**Computed maximum atomic spin moments across crystals of three elements**

For 9 crystals of three elements, the table gives the maximum atomic spin moments. These are calculated values, obtained with SCAN in VASP 6.6.1. The geometries used here come from an earlier relaxation with PBEsol, not with the method that produced the tabulated values. The mean atomic mass is not a calculated result. It follows directly from the chemical formula.

| crystal | max. spin moment of an atom (μB) | mean atomic mass (u) |
|---|---|---|
| HfVO4 (P-4m2) | 1.10 | 48.9 |
| Nb5VPt2 (P-4m2) | 1.16 | 113.2 |
| Co3Ni3Sb2 (P4mm) | 1.28 | 74.5 |
| Mn3W2Si (P6_3/mmc) | 1.71 | 93.4 |
| Co2NiCu (R3m) | 1.87 | 60.0 |
| RbCoF3 (cubic perovskite) | 2.69 | 40.3 |
| MnFeCo (Cmme) | 2.89 | 56.6 |
| Sr2Mn2O5 (P4/mmm) | 3.30 | 40.6 |
| GaFeO3 (R3c) | 4.15 | 34.7 |

At 4.15 μB, GaFeO3 tops the table in maximum atomic spin moment, while HfVO4 sits at the bottom with 1.10 μB. As a rough rule in this set, the larger the maximum atomic spin moment, the lower the mean atomic mass, with some pairs breaking the pattern. A case that breaks the pattern is Mn3W2Si. Its maximum atomic spin moment of 1.71 μB is larger than the 1.10 μB of HfVO4, and yet its mean atomic mass, at 93.4 u, is higher than the 48.9 u of HfVO4. If you separate out the 3 crystals that contain oxygen, their mean maximum atomic spin moment comes to 2.85 μB. The remaining crystals have a mean of 1.93 μB.